Results for crystals that contain boron: minimum optical phonon frequency and shear modulus

The table gives minimum optical phonon frequency and shear modulus for 8 crystals that contain boron, calculated with MACE-MPA-0 in MACE 0.3.16.

```
crystal,min. optical phonon at Γ (cm⁻¹),shear modulus (GPa)
GaCuBS4 (I-4),97.36,28
BaGaBO4 (Pnma),-117.61,41
SiPbB2O6 (R-3),83.16,66
CoRuB2 (P2_1/m),103.59,79
Zn2Fe6BN (P4/mmm),89.71,82
FeCoB (Cm),147.29,142
ReTcB4 (C2/m),121.74,213
WMoB2 (I4_1md),123.56,215
```

FeCoB has the highest minimum optical phonon frequency in the table, at 147.29 cm⁻¹, and BaGaBO4 the lowest, at -117.61 cm⁻¹. Crystals with a higher shear modulus mostly have a higher minimum optical phonon frequency as well. SiPbB2O6 and GaCuBS4 are an exception. The shear modulus of SiPbB2O6, 66 GPa, exceeds that of GaCuBS4, 28 GPa, yet the minimum optical phonon frequency of SiPbB2O6 is lower: 83.16 cm⁻¹ against 97.36 cm⁻¹. The table lists imaginary frequencies as negative values. Where one appears, the structure is not stable in this form.